The data set covers 10 films that contain bismuth. For each crystal it gives electron affinity, ionisation energy and minimum direct gap, calculated with PBE using CP2K 2026.2. Geometries were taken from a PBEsol relaxation done beforehand.

| crystal | crystal structure | film | electron affinity (eV) | ionisation energy (eV) | minimum direct gap (eV) |
|---|---|---|---|---|---|
| LiBiO3(11-20) | R-3c | 5.4 Å | 6.65 | 7.16 | 0.5 |
| Li3Bi(0001) | P6_3/mmc | 8.5 Å | 2.11 | 3.01 | 1.0 |
| AgBiTeO(100) | P4/nmm | 4.1 Å | 3.79 | 4.31 | 0.9 |
| AlGa2Bi3(100) | I-4m2 | 4.5 Å | 3.76 | 4.45 | 0.7 |
| AlGa4Bi5(100) | Imm2 | 9.0 Å | 3.85 | 4.04 | 0.4 |
| Pb2Bi2Te5(010) | Cm | 12.7 Å | 3.56 | 4.30 | 0.8 |
| TaBiTe4(100) | Pmn2_1 | 5.8 Å | 4.42 | 4.73 | 0.5 |
| BiVO4(001) | I4_1/a | 5.8 Å | 4.64 | 7.29 | 2.7 |
| Bi2Sb2Te5Se(010) | Cm | 6.4 Å | 4.41 | 4.58 | 0.2 |
| AgBiS2(11-20) | R-3m | 8.0 Å | 3.84 | 4.66 | 0.9 |

The ionisation energy ranges from 3.01 eV for Li3Bi(0001) to 7.29 eV for BiVO4(001). The electron affinities mostly follow the ionisation energies. A crystal with a higher ionisation energy usually has a larger electron affinity. AlGa2Bi3(100) and AlGa4Bi5(100) are one exception to this. The ionisation energy of AlGa2Bi3(100) is higher (4.45 eV against 4.04 eV). Its electron affinity is smaller (3.76 eV against 3.85 eV).